For 9 crystals that contain scandium, the band gaps were computed with PBE+U. The program used was GPAW. The table summarises the results. Before these calculations were made, the structures were relaxed with PBE. The mean atomic mass given in the table is not a result of the calculations. It follows directly from the chemical formula.

| crystal | structure | band gap (eV) | mean atomic mass (u) |
|---|---|---|---|
| ScRu2BiO6 | R3 | 0.00 | 55.2 |
| ScTaO4 | Cmmm | 2.56 | 48.3 |
| ScFe2BiO6 | R3 | 1.65 | 46.2 |
| ScInCu2O4 | P2/m | 1.46 | 43.9 |
| ScGaCu2O4 | P2/m | 1.58 | 38.2 |
| CuScO2 | P4/mmm | 0.00 | 35.1 |
| ScAlCu2O4 | P2/m | 2.27 | 32.9 |
| ScAlCu2O4 | P-3m1 | 1.99 | 32.9 |
| Sc2MnFeO6 | Fm-3m | 0.00 | 29.7 |

In the series ScAlCu2O4 (P2/m) 2.27 eV, ScGaCu2O4 1.58 eV, ScInCu2O4 1.46 eV, a single element is replaced by the next one down its group, and each replacement lowers the band gap. If we compare mean atomic mass and band gap, no consistent pattern emerges in this set.